This table covers 13 crystals of space group P2_1/m that contain nitrogen. Its columns show the volume per atom, formation energy, lattice parameter b and band gap. Each value is the result of a calculation with PBE, done in VASP 6.6.1.

```
crystal,volume per atom (Å³),formation energy (eV/atom),b (Å),band gap (eV)
Zr2HfN3,12.0,-1.77,3.232,0.00
HfTi2N3,10.4,-1.73,3.084,0.00
Sc3AlN4,10.8,-1.67,3.124,0.29
ZrHfNbN3,11.5,-1.53,3.181,0.00
Ti3CN2,9.8,-1.48,3.023,0.00
ZrHfTaN3,11.5,-1.48,3.179,0.00
Sc3InN4,11.9,-1.33,3.239,0.86
ZrSi2N4,12.6,-1.10,3.073,1.95
ZrHfRuN3,11.5,-1.06,3.235,0.00
Hf2GeN4,14.9,-0.99,3.386,1.48
BaTeCNCl,28.5,-0.94,4.657,2.68
ScAlInN3,11.0,-0.83,3.154,1.72
KH2N,14.0,-0.35,3.817,2.08
```

Split the table in two. The 6 crystals that contain hafnium average 0.25 eV in band gap, the rest 1.37 eV. In most cases, the crystal with the larger band gap also has the higher formation energy. The tendency does not hold for Sc3AlN4 and ZrHfRuN3. With 0.29 eV against 0.00 eV, Sc3AlN4 has the larger band gap, but with -1.67 eV/atom against -1.06 eV/atom, its formation energy is lower.